## Density and mean nearest-neighbour distance computed for a set of crystals that contain silicon

Computed values of the density and mean nearest-neighbour distance are given for 12 crystals that contain silicon. We used GFN1-xTB within tblite 0.8.0. The mean atomic mass follows from the composition. It is not an output of the calculations.

```
crystal               density (g/cm³)  mean nearest-neighbour distance (Å)  mean atomic mass (u)
Si2Sn (antifluorite)            4.438                                2.770                  58.3
SiSn3 (P-6m2)                   5.246                                2.638                  96.1
Si2Ge4SnPb (I-4)                5.353                                2.510                  84.1
SiGe7 (Pmm2)                    4.632                                2.491                  67.1
Si5Ge4Sn3 (P31m)                4.307                                2.480                  65.6
Si3Ge5 (P3m1)                   3.959                                2.473                  55.9
SiSn (Pnnm)                     4.491                                2.466                  73.4
Si2Ge3Sn (Pmn2_1)               4.433                                2.456                  65.5
Si3Sn2 (C2/m)                   4.223                                2.455                  64.3
Si5Ge3 (C2/c)                   3.253                                2.441                  44.8
SiC (Cm)                        2.967                                1.793                  20.0
Si5C7 (Cm)                      3.013                                1.767                  18.7
```

The mean nearest-neighbour distance reaches its maximum of 2.770 Å for Si2Sn. Its minimum, 1.767 Å, belongs to Si5C7. In most cases, the crystals with a higher density also have a larger mean nearest-neighbour distance. Compare Si2Ge4SnPb with Si2Sn. The density is higher for Si2Ge4SnPb (5.353 g/cm³ against 4.438 g/cm³). The mean nearest-neighbour distance is smaller for Si2Ge4SnPb (2.510 Å against 2.770 Å).